Computed mean nearest-neighbour distance, shear modulus and longitudinal speed of sound of crystals with the Heusler structure that contain rhodium

Calculated here with PET-OMat-S in UPET 0.3.1: mean nearest-neighbour distance, shear modulus and longitudinal speed of sound of 10 crystals with the Heusler structure that contain rhodium, one row per crystal.

```
crystal  mean nearest-neighbour distance (Å)  shear modulus (GPa)  longitudinal speed of sound (km/s)
LiIn2Rh                                2.826                 31.1                                3.96
LuMnRh2                                2.766                 58.4                                4.37
CuRh2Sn                                2.690                 65.2                                4.92
TiMnRh2                                2.660                 40.2                                5.02
Fe2CoRh                                2.542                 49.1                                5.14
Al2CuRh                                2.595                 51.0                                5.68
MnFeRh2                                2.626                 82.9                                5.73
Al2RhOs                                2.606                121.2                                5.95
LiAl2Rh                                2.611                 51.0                                6.13
Al2FeRh                                2.542                102.8                                6.82
```

There is a general tendency for a higher longitudinal speed of sound to come with a smaller mean nearest-neighbour distance. Not every pair follows the tendency. The longitudinal speed of sound of LiAl2Rh is higher than that of Fe2CoRh (6.13 km/s versus 5.14 km/s), while its mean nearest-neighbour distance of 2.611 Å is larger than the 2.542 Å of Fe2CoRh.